**Band gap, electron affinity and ionisation energy across sheets that contain antimony**

Table below has 7 sheets that contain antimony. Columns: band gap, electron affinity and ionisation energy. All values calculated with PBEsol+D3(BJ) in SIESTA. Before these runs, all structures were relaxed with PBE+D3(BJ).

| crystal | form | band gap (eV) | electron affinity (eV) | ionisation energy (eV) |
|---|---|---|---|---|
| BiSbTeSe2 | single layer | 0.926 | 4.732 | 5.7 |
| BiSbTe2Se | single layer | 0.883 | 4.468 | 5.4 |
| Sb2Se3 | single layer | 0.830 | 4.384 | 5.2 |
| BiSb3Te4Se2 | 2 layers | 0.424 | 4.498 | 4.9 |
| BiSbTe3 | parallel, Te over Te | 0.640 | 4.244 | 4.9 |
| BiSb5Te9 | 2 layers | 0.436 | 4.343 | 4.8 |
| Sb2Te2Se | 2 layers | 0.401 | 4.372 | 4.8 |

BiSbTeSe2 has the largest band gap in the table, 0.926 eV. Sb2Te2Se has the smallest, 0.401 eV. Where the ionisation energy is higher, the band gap is mostly larger as well. BiSb3Te4Se2 and BiSb5Te9 go against this. Ionisation energy: 4.9 eV for BiSb3Te4Se2, 4.8 eV for BiSb5Te9. Band gap: 0.424 eV for BiSb3Te4Se2, 0.436 eV for BiSb5Te9. So BiSb3Te4Se2 has the higher ionisation energy but the smaller band gap.